Computed band gap, ionisation energy and electron affinity for films with (110) faces that contain carbon

Below are 11 films with (110) faces that contain carbon. The band gap, ionisation energy and electron affinity shown for them are r2SCAN results from VASP 6.6.1.

| crystal | crystal structure | film | band gap (eV) | ionisation energy (eV) | electron affinity (eV) |
|---|---|---|---|---|---|
| Ge3C2(110) | Imm2 | 8.1 Å | 0.19 | 4.8 | 4.595 |
| Si2GeC(110) | I-42d | 3.5 Å | 0.88 | 5.1 | 4.254 |
| TaC(110) | zinc blende | 6.8 Å | 0.29 | 4.3 | 4.042 |
| Al4CO4(110) | Cmc2_1 | 9.6 Å | 0.31 | 4.1 | 3.822 |
| Mg2C(110) | antifluorite | 11.5 Å | 0.80 | 4.1 | 3.283 |
| CaC2(110) | I4/mmm | 8.1 Å | 1.92 | 5.2 | 3.231 |
| SrC2(110) | I4/mmm | 8.7 Å | 2.12 | 4.8 | 2.691 |
| HfSi2C3(110) | Cmc2_1 | 5.0 Å | 1.34 | 3.7 | 2.389 |
| SiC(110) | zinc blende | 4.6 Å, H-capped | 3.10 | 5.4 | 2.325 |
| SnC(110) | zinc blende | 3.6 Å, H-capped | 3.27 | 5.1 | 1.864 |
| C(110) | diamond | 13.8 Å, H-capped | 2.41 | 3.0 | 0.589 |

- The band gap and the electron affinity tend to go opposite ways. A larger band gap usually comes with a smaller electron affinity. There can be exceptions.
- Compare Si2GeC(110) with Al4CO4(110). The band gap is 0.88 eV for Si2GeC(110) and 0.31 eV for Al4CO4(110). The electron affinity is 4.254 eV for Si2GeC(110) and 3.822 eV for Al4CO4(110). So here the trend breaks, since the electron affinity of Si2GeC(110) is larger.
- In the table, Ge3C2(110) has the largest electron affinity. That value is 4.595 eV. At the other end sits C(110), with 0.589 eV.